Calculated elastic constant C12, Young's modulus and mean nearest-neighbour distance of crystals of space group Pa-3

This entry covers 6 crystals of space group Pa-3. Their elastic constant C12, Young's modulus and mean nearest-neighbour distance were calculated with r2SCAN, using GPAW 26.7.0. The column of mean atomic mass comes from the formula, not from the calculations.

```
crystal  mean atomic mass (u)  C12 (GPa)  Young's modulus (GPa)  mean nearest-neighbour distance (Å)
PtP2                       86      70.88                 322.60                                 2.26
PtAs2                     115      61.56                 243.79                                 2.45
PdAs2                      85      56.33                 161.50                                 2.45
GaP                        50      43.33                 150.58                                 2.33
PtTe2                     150      79.18                  76.91                                 2.74
PdTe2                     121      60.96                  61.52                                 2.76
```

Where the mean nearest-neighbour distance is larger, the Young's modulus is mostly lower. Compare PtAs2 with GaP. The mean nearest-neighbour distance of PtAs2 is larger, at 2.45 Å versus 2.33 Å. Its Young's modulus, at 243.79 GPa versus 150.58 GPa, is higher all the same.

PtP2 has the highest Young's modulus in the table, at 322.60 GPa. PdTe2 has the lowest, at 61.52 GPa. Averaged over the 3 crystals that contain platinum, the Young's modulus is 214.43 GPa. Averaged over all others, it is 124.53 GPa.